## Work function and density of states near the Fermi level in films that contain cobalt

The table lists the work function and density of states near the Fermi level of 9 films that contain cobalt, calculated with RPBE in SIESTA. The crystal structures had been relaxed with PBEsol before these calculations.

```
crystal          crystal structure    film  work function (eV)  DOS within 0.2 eV of the Fermi level (states/eV per atom)
CoIr(001)                     C2/m  17.3 Å                4.42                                                      1.406
CoNiSi2(010)                Pmn2_1  15.5 Å                4.64                                                      0.556
CoSi2(311)                fluorite   9.6 Å                4.58                                                      0.517
CoCu5(001)                    P2/m  18.5 Å                4.68                                                      0.648
CoNiCu(11-20)                 P3m1   6.2 Å                4.03                                                      1.083
ZrHfCo4Si4(010)               C2/m   7.4 Å                4.16                                                      1.007
CoRuSi2(110)                P4/mmm   4.1 Å                4.71                                                      0.733
FeCo(010)                     Cmmm  16.0 Å                4.53                                                      0.830
CoNiPd(11-20)                 P3m1   5.2 Å                4.15                                                      1.163
```

CoRuSi2(110) and CoNiCu(11-20) mark the two ends of the range in work function, with 4.71 eV and 4.03 eV. Most crystals with a higher density of states near the Fermi level have a smaller work function, with some exceptions.

CoRuSi2(110) and CoSi2(311) go against this. CoRuSi2(110) has the higher density of states near the Fermi level (0.733 states/eV per atom against 0.517 states/eV per atom), yet its work function, 4.71 eV, is larger than that of CoSi2(311), 4.58 eV. A further case is CoIr(001) against CoNiCu(11-20). Although CoIr(001) has the higher density of states near the Fermi level (1.406 states/eV per atom versus 1.083 states/eV per atom), its work function is larger, at 4.42 eV compared with 4.03 eV for CoNiCu(11-20). Splitting the table by whether the crystals contain nickel gives a mean work function of 4.27 eV for those 3 and 4.51 eV for the others.